The table holds the band gap, Poisson's ratio and Young's modulus of 7 crystals that contain strontium. All values are my own calculations with PBE, run in VASP. As a rule, band gaps from PBE fall short of the measured ones.

```
crystal              structure  band gap (eV)  Poisson's ratio  Young's modulus (GPa)
SrTiO3        cubic perovskite            1.8           0.2358                  268.7
Sr4MgZnB4O12              C2/m            4.1           0.2883                  120.9
SrAl2              cubic Laves            0.0           0.1904                   89.2
Ba3SrCl4F4                I4mm            5.5           0.3108                   47.7
SrCd                 CsCl type            0.0           0.2522                   36.1
SrMg                 CsCl type            0.0           0.2532                   29.5
SrI2                  fluorite            3.2           0.3588                   18.4
```

On the whole, the Poisson's ratio is higher where the band gap is larger. SrTiO3 does not fit this: its band gap is larger than that of SrMg (1.8 eV against 0.0 eV), yet its Poisson's ratio is lower (0.2358 against 0.2532).